I used UPET with PET-MAD-S 1.6 to calculate the mean nearest-neighbour distance and density for 10 crystals of three elements. The table gives the values I obtained. I did not calculate the mean atomic mass, since it can be worked out from the chemical formula alone.

```
crystal	structure	mean nearest-neighbour distance (Å)	density (g/cm³)	mean atomic mass (u)
RbAgI2	P-3m1	3.2363	4.99	112
Y2CdSe4	spinel	2.7258	4.98	87
ZrTa3Si2	Pmc2_1	2.6042	11.42	115
AlGaMo6	Pm-3	2.5425	9.21	84
TaNb4P5	P-6m2	2.5401	7.38	71
MgNi2P	Pnma	2.3202	5.72	43
Be2TeSe	P-4m2	2.3139	4.70	56
Sc3Al2N5	I4/mmm	2.0980	4.20	26
SrMoO4	I4_1/a	1.9092	4.69	41
MgTi2O5	Cmcm	1.8869	3.65	25
```

Of all the crystals in the table, RbAgI2 has the largest mean nearest-neighbour distance (3.2363 Å) and MgTi2O5 the smallest (1.8869 Å). Crystals with a larger mean nearest-neighbour distance mostly have a higher mean atomic mass as well, though this is a tendency and not a strict rule. An example that breaks the pattern is RbAgI2 compared with ZrTa3Si2. Its mean nearest-neighbour distance (3.2363 Å) is larger than that of ZrTa3Si2 (2.6042 Å), and still its mean atomic mass (112 u) is lower than the 115 u of ZrTa3Si2.